# Electron affinity and minimum direct gap for a set of films that contain silicon

The table lists the electron affinity and minimum direct gap of 10 films that contain silicon. All values were calculated with HSEsol in VASP. The structures were relaxed with a different method, PBEsol, before these calculations.

| crystal | crystal structure | film | electron affinity (eV) | minimum direct gap (eV) |
|---|---|---|---|---|
| SiGe(001) | Pmma | 16.6 Å, H-capped | 3.590 | 1.417 |
| Si2Sn(100) | I4_1/amd | 4.1 Å, H-capped | 3.164 | 2.004 |
| Si5Sn(11-20) | P3m1 | 5.9 Å, H-capped | 3.212 | 2.071 |
| Si5Ge(100) | Imm2 | 5.8 Å, H-capped | 3.133 | 2.143 |
| SiGeN2O(010) | Cm | 6.0 Å | 4.233 | 3.329 |
| SiS2(110) | I-42d | 9.7 Å | 4.044 | 3.443 |
| SiC(11-20) | wurtzite | 10.8 Å, H-capped | 2.052 | 3.645 |
| Mg2Si2SO5(100) | – | 12 Å, S at the surface | 2.983 | 3.682 |
| SiGeO4(100) | P-42_1m | 8.6 Å | 4.969 | 4.876 |
| SiO2(100) | rutile | 18.9 Å | 3.488 | 6.470 |

Knowing the electron affinity of a crystal here says little about its minimum direct gap. At one end of the minimum direct gap column stands SiO2(100) with 6.470 eV. At the other end stands SiGe(001) with 1.417 eV.